The table lists formation energy and net spin moment per atom for 7 crystals that contain manganese, calculated with LDA in VASP 6.6.1.

| crystal | formation energy (eV/atom) | net moment per atom (μB) |
|---|---|---|
| MnFe2Ni8Pd (Pmmm) | -0.03 | 1.138 |
| MnFe2Ni5Pt4 (Pmm2) | -0.12 | 1.104 |
| Mn6ZnAuN2 (P4/mmm) | -0.31 | 0.885 |
| V2MnCrO8 (C2/m) | -2.36 | 0.574 |
| Y2MnNiO6 (P-3m1) | -2.71 | 0.378 |
| VMnO4 (Cmcm) | -2.31 | 0.340 |
| Ti2MnO4 (F-43m) | -2.78 | 0.092 |

In general, where the formation energy is higher, the net spin moment per atom is larger too. The tendency does not hold for VMnO4 compared with V2MnCrO8. Although the formation energy of VMnO4 is higher (-2.31 eV/atom against -2.36 eV/atom), its net spin moment per atom, 0.340 μB, is smaller than the 0.574 μB of V2MnCrO8. Splitting the table into the 4 crystals that contain oxygen and the remainder gives mean net spin moments per atom of 0.346 μB and 1.042 μB, respectively.